Below are the density of states near the Fermi level and work function of 7 sheets that contain tellurium, all calculated with r2SCAN in the unnamed code. Relaxation of the structures was done earlier, with PBE+D3(BJ).

| crystal | form | DOS within 0.2 eV of the Fermi level (states/eV per atom) | work function (eV) |
|---|---|---|---|
| ZrTeSe | single layer | 0.190 | 4.93 |
| WMoTe4 | 3 layers | 0.199 | 4.55 |
| HfTe2 | 4 layers | 0.218 | 4.83 |
| MoTe2 | 3 layers | 0.261 | 4.59 |
| ZrTi2SnTe8 | single layer | 0.357 | 5.04 |
| TaGaTe4 | 2 layers | 0.377 | 4.95 |
| NbWTe4 | 2 layers | 0.463 | 5.04 |

In terms of density of states near the Fermi level, the range runs from 0.190 states/eV per atom for ZrTeSe up to 0.463 states/eV per atom for NbWTe4. There is a tendency for a larger work function to come with a higher density of states near the Fermi level. Against this, ZrTeSe has a larger work function than MoTe2 (4.93 eV against 4.59 eV), while its density of states near the Fermi level is lower: 0.190 states/eV per atom against 0.261 states/eV per atom.